The following table gives mean nearest-neighbour distance and band gap for 19 sheets that contain oxygen. These are calculated values, obtained with the unnamed code at the r2SCAN+rVV10 level.

```
crystal	form	mean nearest-neighbour distance (Å)	band gap (eV)
WSO6	single layer	1.6374	0.000
ReWO6	single layer	1.7938	0.000
Cu2Bi2SeSO2	single layer	2.3139	0.000
MnCrAl2Cl4O4	2 layers	2.0269	0.417
SnPb3O4	3 layers	2.2437	1.031
V2MoO8	2 layers	1.7116	1.041
NbI2O	2 layers	2.3349	1.111
CrWO6	single layer	1.7032	1.198
SrSnO2	single layer	2.1843	1.404
W4S3O5	single layer	2.1130	1.522
PdN2O6	2 layers	1.3279	1.882
LaBiI2O2	single layer	2.7188	1.996
MgMn2O8	single layer	1.6268	2.096
MoO3	3 layers	1.7548	2.272
HgSO4	2 layers	1.5959	2.406
MgGeSn2O4	single layer	2.0134	2.710
GeSnO2	single layer	2.0318	2.841
SnPbO2	single layer	2.2048	2.896
PbSeO3	3 layers	1.8376	3.542
```

Of the crystals listed, LaBiI2O2 has the largest mean nearest-neighbour distance (2.7188 Å) and PdN2O6 the smallest (1.3279 Å). Comparing band gap with mean nearest-neighbour distance across the table shows no obvious pattern.